The band gaps in the following table are calculated values. They were obtained with r2SCAN in the unnamed code for 8 crystals that contain scandium. Note the two steps: the structures were relaxed with PBEsol, and the properties were calculated afterwards with a different method. Keep in mind that the mean atomic mass is given by the formula. It is not an output of the calculations.

| crystal | band gap (eV) | mean atomic mass (u) |
|---|---|---|
| ScAlO3 (R-3c) | 4.52 | 23.99 |
| Sc3Al2N5 (C2/m) | 0.99 | 25.89 |
| MgSc2NbO6 (R32) | 0.00 | 30.31 |
| YSc5N6 (C2/m) | 0.31 | 33.14 |
| ScNbC2 (R-3m) | 0.00 | 40.47 |
| Sc3In2N5 (C2/m) | 1.83 | 43.45 |
| Y2Sc2Si3 (P-6m2) | 0.00 | 50.28 |
| YScTa2O8 (Cm) | 4.21 | 51.98 |

On average, the band gap is 2.91 eV for the 3 crystals that contain oxygen. For the remaining crystals it is 0.63 eV. For these crystals, knowing the mean atomic mass tells you little about the band gap.